For 6 crystals that contain oxygen, the density, volume per atom, shear modulus and elastic constant C33 were calculated at the rigid-ion Morse level using LAMMPS 22 Jul 2025. The results are collected in the following table.

```
crystal              density (g/cm³)  volume per atom (Å³)  shear modulus (GPa)  C33 (GPa)
ZrGe2O6 (P-31m)                 5.87                10.447                150.5        385
TiO2 (rutile)                   4.22                10.467                131.7        457
CoSnO3 (R32)                    6.58                11.384                 73.8        277
Ca4ZnO5 (R-3m)                  4.00                12.684                 54.4        210
Sr2Li2Mg2O5 (P-3m1)             4.12                11.654                 46.8        207
Sr4CaO5 (I4/m)                  4.79                16.315                 45.0        182
```

At one end of the elastic constant C33 range stands TiO2 with 457 GPa. At the other end stands Sr4CaO5 with 182 GPa. In general, the higher the shear modulus, the higher the elastic constant C33, although the trend is not strict. Compare ZrGe2O6 and TiO2: the shear modulus is 150.5 GPa for ZrGe2O6 and 131.7 GPa for TiO2, so ZrGe2O6 has the higher shear modulus. Its elastic constant C33, however, is lower: 385 GPa against 457 GPa.